Poisson's ratio, density, Debye temperature and volume per atom of crystals of space group Imm2: calculated values

The table lists the Poisson's ratio, density, Debye temperature and volume per atom of 14 crystals of space group Imm2, which I calculated with PET-OMat-S+D3(BJ) in UPET.

```
crystal      Poisson's ratio  density (g/cm³)  elastic Debye temperature (K)  volume per atom (Å³)
AlGa4In2As7           0.2756             5.14                          290.2                  24.4
Mg5TeSeS3             0.3662             2.84                          266.1                  24.8
Cd4HgTe3Se2           0.3679             6.13                          149.6                  32.3
Zn2BeSe2S             0.2913             4.68                          338.7                  19.5
Ga2B3PN4              0.2102             4.76                          916.6                   9.0
Zr3Ge3N8              0.3158             5.87                          515.3                  12.2
Ba3SrS6               0.3058             4.20                          225.5                  27.4
Ga5AsP4               0.2442             4.39                          398.1                  20.7
Zr3Si3N8              0.3338             4.83                          513.9                  11.5
ZnHg4Te5              0.3430             7.43                          142.7                  33.7
Al2InP2N              0.2854             3.73                          457.7                  18.1
AlGa4In2P7            0.2686             4.13                          380.2                  21.6
Al3Ga2As3P2           0.2627             3.87                          394.3                  21.7
Al4GaAs5              0.2666             4.02                          367.2                  22.8
```

The Debye temperature ranges from 142.7 K for ZnHg4Te5 to 916.6 K for Ga2B3PN4. The Debye temperature and the volume per atom tend to run against each other: a higher Debye temperature mostly comes with a smaller volume per atom.

One exception is Al3Ga2As3P2: its Debye temperature is higher than that of Zn2BeSe2S (394.3 K against 338.7 K), yet its volume per atom is larger (21.7 Å³ against 19.5 Å³). For the 4 crystals that contain nitrogen, the Debye temperature averages 600.9 K, while the others average 295.3 K.